The data set covers 13 crystals of space group F-43m. Their density and volume per atom are computed values, from PBE calculations run in VASP. Please note that the mean atomic mass is fixed by the formula alone and is not one of the calculated quantities.

```
crystal  mean atomic mass (u)  density (g/cm³)  volume per atom (Å³)
Hf5C3                   116.1             7.61                  25.3
KPrI4                   114.6             4.45                  42.8
GeSb4Se                 106.4             6.39                  27.7
Ge2Sb                    89.0             5.82                  25.4
ZrRu4Si                  87.3             9.23                  15.7
ZrPdSe4                  85.6             6.92                  20.6
W2MoC4                   73.1            10.62                  11.4
PtSi4Ge                  63.3             6.58                  16.0
Ba2TiO4                  55.2             4.14                  22.2
ZrPdSi4                  51.7             5.72                  15.0
BeSe                     44.0             3.19                  22.9
MgSi4N                   25.1             2.86                  14.6
NaB2                     14.9             2.40                  10.3
```

In most cases, the entries with a larger volume per atom are also those with a higher mean atomic mass. One counter-example is BeSe, whose volume per atom of 22.9 Å³ is larger than the 15.7 Å³ of ZrRu4Si. Even so, its mean atomic mass is lower, at 44.0 u compared with 87.3 u. GeSb4Se and Hf5C3 also run against the trend. At 27.7 Å³, the volume per atom of GeSb4Se is larger than that of Hf5C3, which is 25.3 Å³. Even so, GeSb4Se has the lower mean atomic mass: 106.4 u, compared with 116.1 u for Hf5C3. Averaged over the 4 entries that contain silicon, the volume per atom is 15.3 Å³, compared with 23.2 Å³ for the rest.